Using GPAW 26.7.0 with PBEsol, ionisation energy, minimum direct gap and electron affinity were computed for 12 films that contain bismuth, and these values make up the table below.

```
crystal           crystal structure                   film  ionisation energy (eV)  minimum direct gap (eV)  electron affinity (eV)
BiF3(010)                      Pnma                 10.8 Å                     8.3                    4.596                   3.740
TaBiO4(110)                I4_1/amd                  7.9 Å                     7.4                    3.055                   4.379
Sc2BiBrO4(101)                    –  7 Å, O at the surface                     5.5                    2.935                   2.679
LaBiSe2O(100)                P4/nmm                  4.1 Å                     5.4                    1.052                   4.327
Bi3SbTe4Se2(010)                 Cm                  6.4 Å                     5.1                    0.385                   4.711
Bi2SO2(101)                  I4/mmm                  3.6 Å                     4.9                    2.175                   3.188
NbBiTe4(100)                 Pmn2_1                  7.6 Å                     4.8                    0.404                   4.529
In2BiP(11-20)                   R3m                  8.8 Å                     4.5                    0.647                   3.901
ZnSnBi2(11-20)                  R3m                  4.6 Å                     4.5                    0.602                   4.139
BiSb(11-20)                     R3m                 13.3 Å                     4.4                    0.290                   4.271
TlBiTeSe(11-20)                 R3m                  6.5 Å                     4.4                    0.396                   4.177
BiSbTe4(010)                   C2/m                  4.6 Å                     4.0                    0.420                   3.635
```

Reading down the column, BiF3(010) has the largest minimum direct gap, 4.596 eV, and BiSb(11-20) the smallest, 0.290 eV. Ionisation energy and minimum direct gap tend to move together here, a higher ionisation energy mostly coming with a larger minimum direct gap. Against the tendency, Bi3SbTe4Se2(010) combines a higher ionisation energy than In2BiP(11-20) (5.1 eV against 4.5 eV) with a minimum direct gap that is smaller (0.385 eV against 0.647 eV). Averaged over the 4 crystals that contain tellurium, the minimum direct gap comes to 0.401 eV, compared with 1.919 eV for the rest.